Calculated elastic constant C44, bulk modulus, basal-plane product of resistivity and mean free path and c-axis phonon-limited resistivity at 300 K of crystals of space group I4mm

Here are the calculated elastic constant C44, bulk modulus, basal-plane product of resistivity and mean free path and c-axis phonon-limited resistivity at 300 K of 11 crystals of space group I4mm. Method: PBEsol, run in the unnamed plane-wave code.

| crystal | C44 (GPa) | bulk modulus (GPa) | basal-plane product of resistivity and mean free path (×10⁻¹⁶ Ω m²) | c-axis phonon-limited resistivity at 300 K (μΩ cm) |
|---|---|---|---|---|
| SrMg2AlIn | 30 | 39.94 | 14.34 | 16.75 |
| CaZn3Ga | 31 | 64.71 | 9.84 | 10.99 |
| SrMg2InSn | 31 | 40.90 | 19.94 | 28.91 |
| LaGa3Rh | 34 | 95.31 | 9.54 | 52.25 |
| LaGa3Pt | 43 | 99.36 | 13.77 | 35.19 |
| BaGa3Cu | 46 | 61.36 | 10.96 | 30.55 |
| BaAl3Cu | 51 | 62.08 | 11.34 | 29.28 |
| AlNiAg | 84 | 142.60 | 7.83 | 8.82 |
| TiAlCu | 112 | 133.56 | 13.51 | 20.28 |
| ZrHfAlN3 | 174 | 261.08 | 9.70 | 144.87 |
| Ti2NbC2N | 182 | 294.79 | 8.73 | 19.72 |

In bulk modulus, SrMg2AlIn sits at the bottom with 39.94 GPa. Ti2NbC2N sits at the top with 294.79 GPa. In most cases, the crystal with the higher bulk modulus also has the higher elastic constant C44. CaZn3Ga and BaGa3Cu break the trend. With 64.71 GPa, the bulk modulus of CaZn3Ga is higher than the 61.36 GPa of BaGa3Cu. The elastic constant C44 of CaZn3Ga is lower, though: 31 GPa against 46 GPa.

Calculations like these cannot tell whether each crystal can be made. Some of them exist only on paper.